For this part of the report, 12 crystals that contain aluminium were calculated with PET-OMat-S in UPET 0.3.1, and their minimum optical phonon frequency, transverse speed of sound and Poisson's ratio are given in the table.

```
crystal      structure  min. optical phonon at Γ (cm⁻¹)  transverse speed of sound (km/s)  Poisson's ratio
Al4SbAsP2         Pmm2                            71.80                             3.460            0.261
Al2GaSbP2         Imm2                            69.34                             3.212            0.263
LaPrAl2Si2        Imm2                           102.64                             3.341            0.227
InAlSb2           P3m1                            36.89                             2.136            0.280
ScAlGa6N8         C2/m                           103.10                             4.562            0.235
AlGaInSb3         Pmm2                            33.14                             2.150            0.269
La3AlB           Pm-3m                           -46.52                             1.793            0.337
AlGa2B2P5          R3m                            62.74                             4.280            0.243
YVAl6             I4mm                           123.43                             4.027            0.226
Al5CoNi            R3m                            59.81                             2.821            0.357
Hf2AlN        P6_3/mmc                            52.92                             3.065            0.234
AlAgTeS     I2_12_12_1                            18.51                             1.830            0.341
```

When the crystals were compared, those with a higher minimum optical phonon frequency mostly also had a higher transverse speed of sound. This did not hold for LaPrAl2Si2 and AlGa2B2P5. The minimum optical phonon frequency of LaPrAl2Si2 was higher, 102.64 cm⁻¹ against 62.74 cm⁻¹, yet its transverse speed of sound was lower, 3.341 km/s against 4.280 km/s.

YVAl6 had the highest minimum optical phonon frequency of all the crystals, 123.43 cm⁻¹, whereas the minimum optical phonon frequency of La3AlB was the lowest, -46.52 cm⁻¹. For LaPrAl2Si2 and ScAlGa6N8, the minimum optical phonon frequency was nearly equal, 102.64 cm⁻¹ against 103.10 cm⁻¹, yet the transverse speed of sound differed clearly, 3.341 km/s against 4.562 km/s. When the phonon calculation gave an imaginary frequency, we wrote it in the table as a negative value. This indicated that the structure was not stable in the form we used. Calculations like these said nothing about whether the crystals can all be made. Some of them have never been more than paper structures.